# Calculated lattice parameter c, density of states near the Fermi level and density for crystals of space group P-3m1

This table gathers the lattice parameter c, density of states near the Fermi level and density of 11 crystals of space group P-3m1, all computed at the rSCAN level with GPAW 26.7.0.

| crystal | c (Å) | DOS within 0.2 eV of the Fermi level (states/eV per atom) | density (g/cm³) |
|---|---|---|---|
| AlCo2Si2 | 4.590 | 0.29 | 5.5 |
| AlCo2Ge2 | 4.715 | 0.37 | 7.3 |
| AlGa2Co2 | 4.827 | 0.77 | 7.1 |
| AlMoN2 | 5.275 | 0.27 | 6.9 |
| CrMoN2 | 5.365 | 0.64 | 8.1 |
| RuMoN2 | 5.435 | 0.79 | 9.5 |
| VMoN2 | 5.457 | 0.47 | 7.8 |
| TiMoN2 | 5.529 | 0.30 | 7.3 |
| Al2Ni | 6.053 | 0.39 | 4.6 |
| Al2Cu | 6.194 | 0.21 | 4.5 |
| SiSn | 7.095 | 0.22 | 4.5 |

As a rule, though not without exceptions, the density of states near the Fermi level rises with the density. One departure from the rule concerns AlMoN2 and Al2Ni. Although AlMoN2 has the higher density (6.9 g/cm³, compared with 4.6 g/cm³), its density of states near the Fermi level of 0.27 states/eV per atom is lower than the 0.39 states/eV per atom of Al2Ni.

The comparison of VMoN2 with AlGa2Co2 yields a further exception. Here VMoN2 shows the higher density, 7.8 g/cm³ against 7.1 g/cm³ for AlGa2Co2, and still its density of states near the Fermi level is lower, namely 0.47 states/eV per atom rather than 0.77 states/eV per atom. Among these crystals, RuMoN2 has the highest density of states near the Fermi level, at 0.79 states/eV per atom, and Al2Cu the lowest, at 0.21 states/eV per atom.